**Computed density of states near the Fermi level and work function for films that contain cobalt**

The table below lists the density of states near the Fermi level and work function of 7 films that contain cobalt, all calculated with PW91 in VASP 6.6.1. For the record, PBE was used to relax the crystal structures before these values were calculated.

```
crystal        crystal structure                    film  DOS within 0.2 eV of the Fermi level (states/eV per atom)  work function (eV)
Fe2Co5(100)                    –  8 Å, Fe at the surface                                                      1.268                 4.3
TiMnCo2(110)             Heusler                   6.2 Å                                                      0.935                 4.5
FeCo5Ru(100)                   –  8 Å, Ru at the surface                                                      1.446                 4.6
CoNiSiGe(010)             Pmn2_1                  10.6 Å                                                      0.756                 4.7
FeCo(010)                 P2_1/m                  16.0 Å                                                      0.983                 4.8
CoN(110)             zinc blende                   4.5 Å                                                      0.697                 5.1
Co2SeC(100)               Pmn2_1                   7.0 Å                                                      0.563                 5.2
```

- For density of states near the Fermi level, the extremes are FeCo5Ru(100) (1.446 states/eV per atom), with the highest value, and Co2SeC(100) (0.563 states/eV per atom), with the lowest value.
- In most cases, the crystals with a higher density of states near the Fermi level show a smaller work function.
- Exceptions exist. Take FeCo5Ru(100): its density of states near the Fermi level, 1.446 states/eV per atom, is higher than that of Fe2Co5(100), 1.268 states/eV per atom. Yet its work function, 4.6 eV, is larger than that of Fe2Co5(100), 4.3 eV.
- Splitting the table, the 3 entries that contain iron come out at a mean density of states near the Fermi level of 1.232 states/eV per atom, compared with 0.738 states/eV per atom for the remainder.